### Films with (100) faces compared by surface energy and mean nearest-neighbour distance

The table lists surface energy and mean nearest-neighbour distance for 10 films with (100) faces, all calculated at the PET-OMAD-S level with UPET.

\begin{tabular}{lrrrr}
\hline
crystal & crystal structure & film & surface energy (J/m²) & mean nearest-neighbour distance (Å) \\
\hline
Sc4AlN5(100) & C2/m & 4.5 Å & 3.5 & 1.972 \\
Rb2S3(100) & Cmc2\_1 & 3.7 Å & 0.3 & 2.504 \\
Ga3AsP2(100) & Imm2 & 3.9 Å & 0.7 & 2.313 \\
Al2O3(100) & C2/m & 5.7 Å & 0.7 & 1.789 \\
HfO2(100) & P2\_1/c & 5.0 Å & 1.6 & 1.982 \\
Ti4CN(100) & I-4m2 & 6.2 Å & 2.0 & 2.036 \\
ReMo2(100) & Fmmm & 6.2 Å & 3.4 & 2.542 \\
CdSO4(100) & Pmn2\_1 & 9.8 Å & 0.4 & 1.610 \\
FeTeSe(100) & Pmn2\_1 & 9.4 Å & 1.1 & 2.321 \\
Si2Ge3Sn6Pb(100) & C2 & 6.6 Å & 0.8 & 2.674 \\
\hline
\end{tabular}

The surface energy and the mean nearest-neighbour distance do not follow each other in any clear way here. The mean nearest-neighbour distance ranges from 1.610 Å for CdSO4(100) to 2.674 Å for Si2Ge3Sn6Pb(100).